Computed defect formation energy, outward shift of the neighbours, maximum shift of a host atom and gap between filled and empty levels for a set of point defects in crystals that contain tin

All entries in the table below, the defect formation energy, outward shift of the neighbours, maximum shift of a host atom and gap between filled and empty levels of 7 point defects in crystals that contain tin, are results of calculations with PBE performed in GPAW.

```
crystal     crystal structure                                                defect  defect formation energy (eV)  mean outward shift of neighbours (Å)  max. shift of a host atom (Å)  gap between filled and empty levels (eV)
SnC                  wurtzite                    Sn-on-C antisite, cell of 36 atoms                         1.296                                 0.361                          0.409                                     0.362
Ge2SnN4                  Imma     Sn-on-Ge antisite (6-fold site), cell of 28 atoms                         0.538                                 0.097                          0.116                                     0.618
Sn2Pb3SeS4                 Cm     Sn-on-Pb antisite (site 3 of 3), cell of 30 atoms                         0.279                                -0.041                          0.090                                     0.192
Si3Ge2Sn                 Imm2                   Si-on-Sn antisite, cell of 30 atoms                        -0.277                                -0.175                          0.177                                     0.326
GeSnSe4                     –                   Ge vacancy, sheet, cell of 35 atoms                         1.365                                -0.288                          2.305                                     0.000
Si2GeSn                  P3m1  Si vacancy (next to 1 Ge and 3 Sn), cell of 35 atoms                         1.080                                -0.317                          0.357                                     0.000
Si5Ge6Sn                 P3m1            Ge vacancy (site 4 of 6), cell of 35 atoms                         2.552                                -0.625                          2.088                                     0.000
```

As a rule, crystals with a larger outward shift of the neighbours also tend to have a larger gap between filled and empty levels, though the tendency is not strict. One exception is the Sn-on-C antisite in SnC: its outward shift of the neighbours of 0.361 Å is larger than that of the Sn-on-Ge antisite in Ge2SnN4 (0.097 Å), but its gap between filled and empty levels, 0.362 eV, is smaller than the 0.618 eV of the Sn-on-Ge antisite in Ge2SnN4.